Films with (010) faces that contain molybdenum: calculated work function, surface energy and density of states near the Fermi level

This table collects calculated work function, surface energy and density of states near the Fermi level for 12 films with (010) faces that contain molybdenum, obtained with LDA in VASP.

| crystal | crystal structure | film | work function (eV) | surface energy (J/m²) | DOS within 0.2 eV of the Fermi level (states/eV per atom) |
|---|---|---|---|---|---|
| TiMoSi2(010) | P2_1/m | 5.9 Å | 4.62 | 2.3 | 0.8 |
| TiMo(010) | Cmmm | 18.4 Å | 4.91 | 2.5 | 1.1 |
| W2MoSi5Ge(010) | Fmm2 | 20.4 Å | 4.57 | 2.7 | 0.3 |
| TiTaNbMo3(010) | Cmm2 | 4.5 Å | 4.78 | 2.7 | 1.1 |
| WMoSi4(010) | Cmmm | 11.7 Å | 4.62 | 2.8 | 0.4 |
| NbWMo(010) | Fmm2 | 4.5 Å | 4.77 | 3.1 | 1.0 |
| TaMo4(010) | Fmmm | 6.7 Å | 4.99 | 3.2 | 1.0 |
| NbMo5(010) | Cmmm | 13.3 Å | 4.80 | 3.2 | 0.7 |
| WMo4(010) | Fmmm | 8.8 Å | 4.93 | 3.3 | 0.9 |
| WMo2(010) | Cmmm | 6.6 Å | 5.07 | 3.5 | 0.8 |
| W3Mo(010) | Cmmm | 8.9 Å | 5.02 | 3.5 | 0.7 |
| NiMo2B2(010) | Immm | 6.7 Å | 5.37 | 3.5 | 0.5 |

Of all entries, NiMo2B2(010) has the largest work function, 5.37 eV, and W2MoSi5Ge(010) the smallest, 4.57 eV. Crystals with a higher surface energy mostly have a larger work function as well, though not without exception. Against this tendency, WMoSi4(010) combines a higher surface energy than TiMo(010) (2.8 J/m² against 2.5 J/m²) with a work function that is smaller (4.62 eV against 4.91 eV). A mean work function of 4.60 eV holds for the 3 crystals that contain silicon, and a mean of 4.96 eV for all others.